Crystals that contain yttrium: band gap, transverse speed of sound, maximum zone-centre phonon frequency without LO shift and Poisson's ratio

The table below lists band gap, transverse speed of sound, maximum zone-centre phonon frequency without LO shift and Poisson's ratio for 9 crystals that contain yttrium, calculated with PBE in the unnamed code. Band gaps calculated with PBE are usually smaller than measured ones.

```
crystal    structure  band gap (eV)  transverse speed of sound (km/s)  max. phonon at Γ, no LO shift (cm⁻¹)  Poisson's ratio
CsYWMoO8        P3m1           4.17                              1.77                                964.84           0.2401
YAlO3            R32           4.14                              3.96                                678.25           0.3123
YGaO3            R3c           3.42                              3.29                                629.31           0.2899
YGaO3            R32           3.02                              3.25                                606.14           0.3358
Y6AlN7          C2/m           0.40                              4.33                                564.89           0.2289
YInO3            R32           2.54                              3.10                                560.50           0.3240
Ca2YInTe5       P2_1           0.84                              1.59                                203.57           0.3143
YZn        CsCl type           0.00                              2.44                                139.90           0.2677
YHg        CsCl type           0.00                              1.68                                 92.90           0.3242
```

CsYWMoO8 has the highest maximum zone-centre phonon frequency without LO shift here, at 964.84 cm⁻¹, and YHg the lowest, at 92.90 cm⁻¹. Broadly, a higher maximum zone-centre phonon frequency without LO shift comes with a larger band gap in this table, although the pattern is not strict. Y6AlN7 and YInO3 go against this tendency. Y6AlN7 has the higher maximum zone-centre phonon frequency without LO shift (564.89 cm⁻¹ against 560.50 cm⁻¹), yet its band gap is smaller (0.40 eV against 2.54 eV). Taking the 5 crystals that contain oxygen separately, their mean maximum zone-centre phonon frequency without LO shift comes to 687.81 cm⁻¹, while the others average 250.31 cm⁻¹.